For 11 crystals of space group Pm that contain tin, the table gives the formation energies as calculated with PBEsol in Quantum ESPRESSO 7.5. The mean atomic mass follows from the formula and is not a calculated result. Not all of these crystals are necessarily accessible in practice. Some exist only on paper, and the calculations do not settle this.

| crystal | mean atomic mass (u) | formation energy (eV/atom) |
|---|---|---|
| Ti2SnPb3O9 | 65.34 | -2.06 |
| ZnGa2SnN4 | 47.45 | -0.30 |
| SiGe3Sn2N8 | 42.53 | -0.19 |
| HfGeSn4N8 | 59.86 | -0.13 |
| InCuAgSn | 101.24 | 0.01 |
| Ag3Au3Sn2 | 143.99 | 0.05 |
| Ge5Sn3 | 89.91 | 0.06 |
| Si5Sn | 43.19 | 0.09 |
| Ti3GeSnC3 | 46.37 | 0.22 |
| Si3GeSn2Sb8 | 97.74 | 0.25 |
| Si6GeSn4C | 60.67 | 0.25 |

No clear relation between formation energy and mean atomic mass appears in these data.